# Comparing crystals that contain tin by Young's modulus, bulk modulus, formation energy and longitudinal speed of sound

Here are 8 crystals that contain tin with their Young's modulus, bulk modulus, formation energy and longitudinal speed of sound. Every value comes from a MACE-MPA-0 calculation run in MACE 0.3.16.

```
crystal            Young's modulus (GPa)  bulk modulus (GPa)  formation energy (eV/atom)  longitudinal speed of sound (km/s)
Si5Ge2Sn2C (Cm)                    81.07                68.0                        0.19                                5.11
Ni3Ag3Sn2 (P-4m2)                  68.50               110.8                        0.00                                3.86
SnPb2TeSe2 (Immm)                  49.41                41.0                       -0.47                                3.02
SiGeSn2O8 (Pmmn)                  254.42               192.0                       -1.97                                7.34
SrCaSn2O6 (Fm-3m)                 212.75               145.7                       -2.28                                6.79
SrCaSn2O6 (Pmm2)                  178.16               129.9                       -2.30                                6.35
Y2SnPbO6 (R-3)                    116.82               105.4                       -2.53                                5.14
Ca3Ti2SnO9 (Amm2)                  87.79                95.9                       -2.94                                6.35
```

The longitudinal speed of sound generally follows the Young's modulus. Crystals with a higher Young's modulus mostly show a higher longitudinal speed of sound, even if not all of them do. Y2SnPbO6 and Ca3Ti2SnO9 go against this trend. Y2SnPbO6 has the higher Young's modulus (116.82 GPa against 87.79 GPa), yet its longitudinal speed of sound is lower, at 5.14 km/s against 6.35 km/s. No crystal in the table exceeds the longitudinal speed of sound of SiGeSn2O8, at 7.34 km/s, and none falls below that of SnPb2TeSe2, at 3.02 km/s.